For 17 crystals of two elements, the Fermi velocity, density of states near the Fermi level, density and mean nearest-neighbour distance given in the table were obtained from r2SCAN calculations performed with the unnamed plane-wave code.

```
crystal	structure	mean Fermi velocity (×10⁵ m/s)	DOS within 0.2 eV of the Fermi level (states/eV per atom)	density (g/cm³)	mean nearest-neighbour distance (Å)
ZrTa	P-3m1	2.79	1.551	11.01	3.000
V3W	Fm-3m	4.45	1.338	10.07	2.622
NiRu	R-3m	4.06	1.184	10.91	2.565
TiPd	Pmma	3.22	1.050	8.30	2.722
AgRe	CsCl type	5.10	0.905	15.75	2.721
FeTe	NiAs type	3.21	0.870	7.62	2.657
FePt3	Cu3Au type	4.03	0.751	18.07	2.751
VCd3	I4/mmm	4.08	0.588	8.12	2.976
SrSi2	P6/mmm	6.63	0.553	3.50	2.685
HfAg	P4/nmm	4.84	0.519	12.31	2.880
GaP	rock salt	8.13	0.515	4.99	2.559
CuBi	NiAs type	8.79	0.393	10.64	2.705
Cu2Pt	I4/mmm	8.45	0.343	13.99	2.516
InAg	P4/mmm	12.25	0.328	9.05	3.065
AlAu2	I4/mmm	12.27	0.226	14.22	2.735
Cd2Si	antifluorite	9.21	0.192	6.34	2.781
TaB	rock salt	6.29	0.167	13.23	2.292
```

The highest density of states near the Fermi level in the table is found for ZrTa, at 1.551 states/eV per atom, and the lowest for TaB, at 0.167 states/eV per atom. Across the table, the Fermi velocity generally runs opposite to the density of states near the Fermi level: where the density of states near the Fermi level is higher, the Fermi velocity is usually lower. Not all pairs follow the trend. For V3W, the density of states near the Fermi level is higher than for FeTe (1.338 states/eV per atom against 0.870 states/eV per atom), while the Fermi velocity of V3W (4.45 ×10⁵ m/s) is higher than that of FeTe (3.21 ×10⁵ m/s).